Table of substitution energy and maximum gap near the Fermi level for lanthanum-doped crystals that contain oxygen

The table below lists the substitution energy and maximum gap near the Fermi level of 8 lanthanum-doped crystals that contain oxygen, all calculated with r2SCAN in VASP.

| crystal | crystal structure | defect | substitution energy (eV) | max. gap near the Fermi level (eV) |
|---|---|---|---|---|
| ZrO2 | I4_1/amd | La-doped, cell of 54 atoms | 4.094 | 4.126 |
| Hf2SiGeO8 | I-4 | La-doped, cell of 24 atoms | 3.726 | 4.672 |
| Sc2Si2O7 | Fd-3m | La-doped, cell of 44 atoms | 1.609 | 4.421 |
| YAlO3 | Imma | La-doped, cell of 40 atoms | 0.232 | 4.842 |
| Y3TaO7 | Cmcm | La-doped, cell of 44 atoms | −0.159 | 4.093 |
| Sr2ZrTiO6 | I4/m | La-doped, cell of 30 atoms | −0.319 | 3.426 |
| Ba2CaMoO6 | I4/m | La-doped, cell of 30 atoms | −0.646 | 2.433 |
| SrTiO3 | cubic perovskite | La-doped, cell of 40 atoms | −1.110 | 2.466 |

There is a general tendency in the table for the maximum gap near the Fermi level to increase as the substitution energy increases. Not every pair follows the trend. Compare La-doped ZrO2 and La-doped YAlO3: the substitution energy is 4.094 eV for La-doped ZrO2 and 0.232 eV for La-doped YAlO3, while the maximum gap near the Fermi level is 4.126 eV and 4.842 eV, so here the maximum gap near the Fermi level is smaller for the crystal whose substitution energy is higher. As for the maximum gap near the Fermi level, the two ends of the range are marked by La-doped YAlO3 with 4.842 eV and by La-doped Ba2CaMoO6 with 2.433 eV. All defects here are neutral, and their energies refer to atoms exchanged with the pure elements.